This table collects the transverse speed of sound, Young's modulus and longitudinal speed of sound of 11 crystals that contain bismuth. The values come from PBEsol calculations carried out in VASP. Mean atomic masses are taken from the formulas, not from the calculations.

```
crystal,structure,transverse speed of sound (km/s),mean atomic mass (u),Young's modulus (GPa),longitudinal speed of sound (km/s)
Al2Ga2BiSb3,Pmm2,2.21,96.0,66.80,3.95
Mg6BiSb3,Cm,2.02,72.0,48.91,3.89
CsKBi2O6,Fm-3m,3.08,68.6,167.93,5.10
AlIn2BiAs2,Cm,2.02,102.6,61.80,3.76
K2NbBiO6,Fm-3m,4.09,47.6,239.84,6.90
LaPtBi,half-Heusler,1.82,181.0,97.05,3.52
Sc4Bi3Sb,Pm-3m,2.11,116.1,85.18,3.83
Y2BiAs,P4/mmm,2.42,115.4,103.84,4.20
ScGa2BiO6,R3,3.02,48.9,172.06,5.80
K4CdBi2,R-3m,1.24,98.1,14.16,2.32
Ba2TaBiO6,Fm-3m,2.73,76.1,155.58,5.23
```

- No crystal in the table exceeds the transverse speed of sound of K2NbBiO6, which is 4.09 km/s. None falls below that of K4CdBi2, which is 1.24 km/s.
- Where the longitudinal speed of sound is higher, the transverse speed of sound is mostly higher too.
- An exception is Mg6BiSb3. With a higher longitudinal speed of sound than Sc4Bi3Sb (3.89 km/s and 3.83 km/s), it has the lower transverse speed of sound (2.02 km/s and 2.11 km/s).
- Averaged over the 4 crystals that contain oxygen, the transverse speed of sound is 3.23 km/s. The remaining crystals average 1.98 km/s.